## Calculated mean nearest-neighbour distance and density of crystals of space group P3m1

Calculations with MACE-MPA-0, carried out in MACE, give the mean nearest-neighbour distance and density of the 11 crystals of space group P3m1 listed below. Unlike the other columns, the mean atomic mass is not calculated but follows directly from the formula.

| crystal | mean nearest-neighbour distance (Å) | mean atomic mass (u) | density (g/cm³) |
|---|---|---|---|
| Pb2TeSe | 3.0187 | 155 | 6.220 |
| InAuPd3Sn | 2.7736 | 125 | 11.753 |
| Pd5Pt3Si4 | 2.4522 | 102 | 11.064 |
| ZnBeTe2 | 2.5246 | 82 | 5.197 |
| In3AsP2 | 2.5975 | 80 | 4.822 |
| TaMo5N6 | 1.9889 | 62 | 8.495 |
| AlGa2SbN2 | 2.0899 | 53 | 5.287 |
| MgZnCd2O4 | 2.0681 | 47 | 5.388 |
| AlGa2P3 | 2.3842 | 43 | 3.428 |
| Mg8TeSe3S4 | 2.5291 | 43 | 2.742 |
| MgZnS2 | 2.3847 | 38 | 2.943 |

- On the whole, a higher mean atomic mass goes with a higher density in this table.
- Compared with MgZnCd2O4, In3AsP2 has the higher mean atomic mass (80 u against 47 u). Even so, its density is lower: 4.822 g/cm³ against 5.388 g/cm³.
- Density equals mean atomic mass over volume per atom. For In3AsP2, the volume per atom is 27.6 Å³, compared with 14.6 Å³ for MgZnCd2O4, and this outweighs the heavier atoms, so In3AsP2 is less dense.
- The 3 crystals that contain magnesium have a mean density of 3.691 g/cm³, the others one of 7.033 g/cm³.